Here we have 9 films that contain tellurium. Their surface energy, ionisation energy and band gap were computed with LDA, using GPAW.

```
crystal,crystal structure,film,surface energy (J/m²),ionisation energy (eV),band gap (eV)
GeSnTe2(010),Cm,8.5 Å,0.393,4.7,0.44
Cd3Te2Se(11-20),P3m1,6.7 Å,0.379,5.5,1.39
Cs2TeCl6(111),Fm-3m,5.8 Å,0.121,6.1,2.52
Sb4Te5Se(110),C2/m,14.2 Å,0.444,4.9,0.15
Hg3TeS2(11-20),P3m1,4.3 Å,0.223,5.5,1.21
InTlTe2(101),I4/mcm,5.4 Å,0.286,5.1,0.85
Ag2HgSiTe4(100),I-42m,6.2 Å,0.483,5.2,0.88
Sc2GeTe2Se2(100),Imm2,5.6 Å,0.295,4.8,0.48
CsSc3Au2Te6(110),C2/m,4.0 Å,0.485,5.2,0.77
```

At one end of the band gap range we find Cs2TeCl6(111) with 2.52 eV, and at the other end Sb4Te5Se(110) with 0.15 eV. The band gap and the ionisation energy move in the same direction for most of these crystals, with a larger band gap generally meaning a higher ionisation energy. The tendency does not hold for GeSnTe2(010) and Sb4Te5Se(110). The band gap is 0.44 eV for GeSnTe2(010) and 0.15 eV for Sb4Te5Se(110), while the ionisation energy is 4.7 eV and 4.9 eV respectively, so the ionisation energy of GeSnTe2(010) is lower.